### Density and lattice parameter a of crystals of space group P-3m1 that contain silicon, calculated values

For this sheet I ran revPBE calculations in SIESTA on 7 crystals of space group P-3m1 that contain silicon. The table gives the resulting density and lattice parameter a. The column of mean atomic mass needs no calculation, since the formula determines it.

```
crystal   density (g/cm³)  mean atomic mass (u)   a (Å)
Si2C                2.396                 22.73  3.5691
CoNi2Si6            4.746                 38.31  3.8483
CoNi7Si4            7.168                 48.51  3.9376
Ni7RuSi4            7.476                 52.02  3.9556
Ni7IrSi4            8.524                 59.62  3.9651
Si2Ge               3.216                 42.93  3.9712
Si2Sn               3.786                 58.29  4.1138
```

Among these crystals, the lattice parameter a of Si2Sn is largest, at 4.1138 Å, while that of Si2C is smallest, at 3.5691 Å. In most cases, the crystal with the larger lattice parameter a also has the higher mean atomic mass. Not every pair follows this. For Si2Ge the lattice parameter a is 3.9712 Å and for Ni7RuSi4 it is 3.9556 Å, so Si2Ge has the larger lattice parameter a, yet the mean atomic mass of Si2Ge, 42.93 u, is lower than that of Ni7RuSi4, 52.02 u.